Table of lattice parameter a and maximum zone-centre phonon frequency without LO shift for crystals of space group Fm-3m that contain bromine

Calculated with SevenNet-l3i5 in SevenNet: lattice parameter a and maximum zone-centre phonon frequency without LO shift for 7 crystals of space group Fm-3m that contain bromine.

| crystal | a (Å) | max. phonon at Γ, no LO shift (cm⁻¹) |
|---|---|---|
| Na2TaBr6 | 10.4537 | 210.97 |
| HfTiBr6 | 10.5074 | 213.27 |
| Li2AgSbBr6 | 11.1680 | 169.00 |
| Na2AgSbBr6 | 11.1870 | 170.74 |
| Cs3LuBr6 | 12.3207 | 167.31 |
| Cs3HoBr6 | 12.4004 | 166.52 |
| Cs3LaBr6 | 12.7127 | 162.58 |

Lattice parameter a tends to be smaller where maximum zone-centre phonon frequency without LO shift is higher. HfTiBr6 and Na2TaBr6 go against this: HfTiBr6 has the higher maximum zone-centre phonon frequency without LO shift (213.27 cm⁻¹ against 210.97 cm⁻¹) but the larger lattice parameter a (10.5074 Å against 10.4537 Å). Cs3LaBr6 has the largest lattice parameter a at 12.7127 Å. Na2TaBr6 has the smallest lattice parameter a at 10.4537 Å.